Computed mean nearest-neighbour distance and surface energy for films with (110) faces that contain cobalt

I ran MACE-MPA-0 calculations in MACE 0.3.16 for 15 films with (110) faces that contain cobalt, and the table below gives the mean nearest-neighbour distance and surface energy that came out of them.

```
crystal         crystal structure   film  mean nearest-neighbour distance (Å)  surface energy (J/m²)
Fe3Co2Ni(110)              P4/mmm  6.0 Å                                2.424                   2.19
Al2GaCo3(110)              P4/mmm  4.0 Å                                2.462                   1.96
MnGaCo2(110)              Heusler  4.0 Å                                2.463                   1.86
MnAlCoSi(110)               F-43m  4.0 Å                                2.407                   1.44
Fe2CoNi(110)               P4/mmm  6.2 Å                                2.428                   2.10
ThGa4Co(110)                 Cmcm  4.0 Å                                2.481                   1.12
VCoSi(110)           half-Heusler  7.7 Å                                2.294                   2.06
MnCoNi2B2(110)               Fmm2  7.2 Å                                2.026                   2.54
Ta5CoMo4(110)              P4/mmm  9.0 Å                                2.694                   2.61
TiMnCo2(110)              Heusler  4.1 Å                                2.370                   1.85
FeCo2Ni3(110)                P4mm  3.5 Å                                2.386                   2.25
CoNiPd2(110)                 Pmm2  8.5 Å                                2.491                   1.52
Co3Pd(110)                   Pmmm  4.1 Å                                2.435                   1.75
ZnCo2Ge(110)              Heusler  6.0 Å                                2.450                   1.33
CoRuSiGe(110)                P4mm  6.6 Å                                2.381                   1.19
```

The surface energy ranges from 1.12 J/m² for ThGa4Co(110) up to 2.61 J/m² for Ta5CoMo4(110). As far as this table goes, the mean nearest-neighbour distance shows no clear dependence on the surface energy. The 3 crystals that contain iron have a mean surface energy of 2.18 J/m², while the others average 1.77 J/m².